Using VASP 6.6.1, MS2 calculations were carried out for 15 crystals of four elements. The table holds their calculated density of states near the Fermi level and Fermi velocity.

```
crystal,structure,DOS within 0.2 eV of the Fermi level (states/eV per atom),mean Fermi velocity (×10⁵ m/s)
HfVCN,P4/mmm,0.603,4.501
CoNiSiGe,P4mm,0.325,5.212
AlGaSbN,Pmm2,0.237,8.653
ZrHClO,Pmm2,0.481,2.347
LiNdMgHg,F-43m,2.085,1.303
AlNiCuAg,F-43m,0.391,8.672
HfMoCN,P4/mmm,0.606,5.162
RbNdMgHg,F-43m,2.177,1.740
NaNdMgHg,F-43m,2.023,1.501
KNdMgHg,F-43m,2.156,1.689
CoRuSiGe,P4mm,0.235,6.212
GaInSbN,Pmm2,0.278,7.736
HfTaCN,P4/mmm,0.311,9.169
AlCuAgPt,F-43m,0.309,10.896
TiNbAlC,R3m,0.286,3.441
```

Where the density of states near the Fermi level was higher, the Fermi velocity was usually lower. AlNiCuAg and TiNbAlC went against this tendency. AlNiCuAg had the higher density of states near the Fermi level (0.391 states/eV per atom against 0.286 states/eV per atom), yet its Fermi velocity (8.672 ×10⁵ m/s) was higher than that of TiNbAlC (3.441 ×10⁵ m/s). The series LiNdMgHg 2.085 states/eV per atom, NaNdMgHg 2.023 states/eV per atom, KNdMgHg 2.156 states/eV per atom, RbNdMgHg 2.177 states/eV per atom differed in one element only, taken down a group, yet the density of states near the Fermi level went up at some steps and down at others. For the 4 entries that contain magnesium, the mean density of states near the Fermi level came to 2.110 states/eV per atom. For the others it came to 0.369 states/eV per atom.

Some of the crystals here exist only on paper, and the calculations did not indicate which of them can be made.